# Films that contain phosphorus, computed ionisation energy, minimum direct gap and electron affinity

The table holds calculated ionisation energy, minimum direct gap and electron affinity of 13 films that contain phosphorus. Method: LDA. Program: GPAW. The crystal structures were relaxed beforehand with r2SCAN, a different method.

```
crystal,crystal structure,film,ionisation energy (eV),minimum direct gap (eV),electron affinity (eV)
Ba2TlPCl2(11-20),P-6m2,8.9 Å,3.146,0.4,2.7
OsP2(010),Pnnm,14.7 Å,5.611,0.6,5.1
CaZn2P2(10-11),P-3m1,6.1 Å,5.040,0.9,4.2
Al2PN(11-20),R3m,8.7 Å,5.154,0.9,4.4
Cd2PCl(11-20),P3m1,6.4 Å,5.646,1.0,4.6
AlGa2P3(100),C2,17.3 Å,5.591,1.1,4.5
Al4Sb2AsP(010),Cm,8.3 Å,5.179,1.2,4.2
Ca2PI(11-20),R-3m,8.6 Å,4.072,1.4,2.7
BP(10-10),wurtzite,8.3 Å,5.343,1.7,4.7
GaAlP2(11-20),P3m1,9.6 Å,5.787,1.8,4.2
Al2GaAsP2(010),Imm2,3.9 Å,5.828,2.0,3.9
AlP(11-20),wurtzite,9.7 Å,5.830,2.0,3.9
Ga4InP5(010),Cm,3.9 Å,5.768,2.0,3.9
```

Sorted by minimum direct gap, the crystals show a mostly rising ionisation energy. A crystal with a larger minimum direct gap usually has a higher ionisation energy. Ca2PI(11-20) and OsP2(010) break the trend. The minimum direct gap is larger for Ca2PI(11-20) (1.4 eV) than for OsP2(010) (0.6 eV). The ionisation energy is lower for Ca2PI(11-20) (4.072 eV) than for OsP2(010) (5.611 eV). For the 4 crystals that contain gallium, the minimum direct gap averages 1.7 eV. For the remaining crystals it averages 1.1 eV.